# Copper interstitials, calculated maximum gap near the Fermi level and maximum shift of a host atom

Calculated with rVV10 in the unnamed plane-wave code: maximum gap near the Fermi level and maximum shift of a host atom for 8 copper interstitials.

```
crystal	crystal structure	defect	max. gap near the Fermi level (eV)	max. shift of a host atom (Å)
GeBiSbS4	R3m	Cu interstitial, cell of 29 atoms	0.237	0.261
WMoTe3S	P3m1	Cu interstitial, cell of 25 atoms	0.221	0.075
WTeSe	P6_3mc	Cu interstitial, cell of 25 atoms	0.252	0.138
Hf5Se9S	P3m1	Cu interstitial, cell of 61 atoms	0.248	0.252
PbO	Pbcm	Cu interstitial, cell of 33 atoms	1.396	0.299
Ge2SnPbSe4	Pm	Cu interstitial, cell of 33 atoms	0.536	0.605
Ga8Se5S3	P3m1	Cu interstitial, cell of 49 atoms	0.507	0.351
MoTeSe	P-6m2	Cu interstitial, cell of 25 atoms	0.473	0.224
```

A larger maximum gap near the Fermi level generally goes with a larger maximum shift of a host atom here, though not in every case. The Cu interstitial in WTeSe and the Cu interstitial in GeBiSbS4 go against this: the Cu interstitial in WTeSe has the larger maximum gap near the Fermi level (0.252 eV against 0.237 eV) but the smaller maximum shift of a host atom (0.138 Å against 0.261 Å). For the 3 crystals that contain tellurium, mean maximum shift of a host atom is 0.146 Å. For all others it is 0.354 Å. Maximum shift of a host atom spans from 0.075 Å for the Cu interstitial in WMoTe3S to 0.605 Å for the Cu interstitial in Ge2SnPbSe4.